The table holds 10 crystals that contain molybdenum. It lists their volume per atom and formation energy. VASP 6.6.1 was used to compute these with BLYP. Unlike the other values, the mean atomic mass is not computed. It comes from the formula alone.

```
crystal  structure  mean atomic mass (u)  volume per atom (Å³)  formation energy (eV/atom)
HfMoCN         R3m                 75.11                11.625                     −0.7640
Al5Mo       P6_322                 38.48                16.042                     −0.2420
TiAl2Mo     P4/mmm                 49.45                16.259                     −0.2395
Al10WMo       P321                 45.80                16.012                     −0.2065
Al10WMo       P312                 45.80                16.014                     −0.2064
V2FeMo     Heusler                 63.42                13.582                     −0.1333
TiMo5       P4/mmm                 87.94                16.451                     −0.0995
TaMo5       P4/mmm                110.12                16.823                     −0.0859
NbMo5       P4/mmm                 95.44                16.812                     −0.0604
VMo7        P4/mmm                 90.32                16.136                     −0.0568
```

The highest formation energy belongs to VMo7, with −0.0568 eV/atom. The lowest belongs to HfMoCN, with −0.7640 eV/atom. Crystals with a higher mean atomic mass mostly have a higher formation energy as well. This is a tendency, not a strict rule. HfMoCN and Al10WMo (P312) go against this tendency. HfMoCN has the higher mean atomic mass, 75.11 u against 45.80 u. Yet its formation energy is lower, −0.7640 eV/atom against −0.2064 eV/atom. Measured volumes are usually slightly smaller than those from BLYP. Measured densities are correspondingly slightly higher.